**Computed values of density of states near the Fermi level and density: crystals that contain nitrogen**

For each of 12 crystals that contain nitrogen, the table gives density of states near the Fermi level and density. The values come from calculations with revPBE, carried out in VASP.

```
crystal    structure  DOS within 0.2 eV of the Fermi level (states/eV per atom)  density (g/cm³)
Hf2TaWN2        P4mm                                                       0.84            14.11
TaWMo2N2        P4mm                                                       0.37            13.06
ZrHf3N4        Pm-3m                                                       0.33            11.89
Ti2TaWN2        P4mm                                                       0.86            10.75
Zr2TaWN2        P4mm                                                       0.84            10.57
NbN          WC type                                                       0.11             8.04
ZrNbN2        P4/mmm                                                       0.45             7.61
ZrN        rock salt                                                       0.35             7.12
Ni2BrN          P3m1                                                       1.03             5.86
Mg2MoIN2       P-6m2                                                       0.47             5.13
Mg2MoN2F       P-6m2                                                       0.41             4.47
Mg2MoN2Cl      P-6m2                                                       0.49             4.19
```

No clear relation between density and density of states near the Fermi level is seen in this table. The 4 crystals that contain tantalum have a mean density of states near the Fermi level of 0.73 states/eV per atom, the remaining ones a mean of 0.46 states/eV per atom.

Calculations of this kind do not show whether all of these crystals can be made. Some exist only on paper.